Calculated Young's modulus and elastic constant C12 of crystals of three elements

The Young's modulus and elastic constant C12 reported here for 8 crystals of three elements are calculated values. They were obtained with MACE 0.3.16, using MACE-MPA-0.

```json
[
  {"crystal": "Cs3NbO8 (I-42m)", "Young's modulus (GPa)": 32.76, "C12 (GPa)": 21},
  {"crystal": "LaAsO4 (I4_1/amd)", "Young's modulus (GPa)": 96.39, "C12 (GPa)": 41},
  {"crystal": "MgAg4Sn (F-43m)", "Young's modulus (GPa)": 49.79, "C12 (GPa)": 54},
  {"crystal": "Mg6SnO7 (R-3m)", "Young's modulus (GPa)": 157.83, "C12 (GPa)": 87},
  {"crystal": "HoIr2Sn2 (I4/mmm)", "Young's modulus (GPa)": 96.56, "C12 (GPa)": 114},
  {"crystal": "ZrSiO4 (I-4m2)", "Young's modulus (GPa)": 173.48, "C12 (GPa)": 122},
  {"crystal": "FeNi6Sn (P4/mmm)", "Young's modulus (GPa)": 226.77, "C12 (GPa)": 144},
  {"crystal": "CoIrRu (P3m1)", "Young's modulus (GPa)": 421.19, "C12 (GPa)": 199}
]
```

The Young's modulus ranges from 32.76 GPa for Cs3NbO8 to 421.19 GPa for CoIrRu. In general, a higher Young's modulus is accompanied by a higher elastic constant C12. One deviation from the trend is found when LaAsO4 is compared with MgAg4Sn: with a higher Young's modulus (96.39 GPa against 49.79 GPa), LaAsO4 nevertheless has an elastic constant C12 that is lower (41 GPa against 54 GPa).